**Volume per atom and formation energy in crystals that contain phosphorus**

Here we collect the volume per atom and formation energy of 13 crystals that contain phosphorus. The values come from calculations with MACE-MPA-0, run in MACE 0.3.16.

```
crystal             volume per atom (Å³)  formation energy (eV/atom)
Ga4As3P (I-42m)                    22.88                     -0.3761
ScCuP2 (P4/nmm)                    15.04                     -0.8189
Al8Sb4As3P (R3m)                   25.93                     -0.2988
WP2 (Pa-3)                         17.76                      0.1930
Al8AsP7 (R3m)                      20.98                     -0.6132
Al2In2Sb2PN (P3m1)                 25.44                     -0.1207
ScPO4 (I4_1/amd)                   10.93                     -3.0702
AlGa5As2P4 (Cm)                    21.70                     -0.4344
MgGa2P2 (R-3m)                     19.79                     -0.3914
Ga5In3SbAsP6 (Cm)                  24.40                     -0.2839
Al2InP3 (P3m1)                     22.55                     -0.4673
Ga3As2P (P3m1)                     22.68                     -0.3713
ZrHfNiP (P2_1/m)                   16.37                     -0.9839
```

The smallest volume per atom belongs to ScPO4 (10.93 Å³). The largest belongs to Al8Sb4As3P (25.93 Å³). The formation energy tends to follow the volume per atom. When the volume per atom is larger, the formation energy is mostly higher.

An exception is Ga4As3P. Its volume per atom of 22.88 Å³ is larger than the 17.76 Å³ of WP2. Its formation energy of -0.3761 eV/atom is lower than the 0.1930 eV/atom of WP2. We can split the table in two. The 3 crystals that contain antimony average 25.26 Å³ in volume per atom. The others average 19.07 Å³.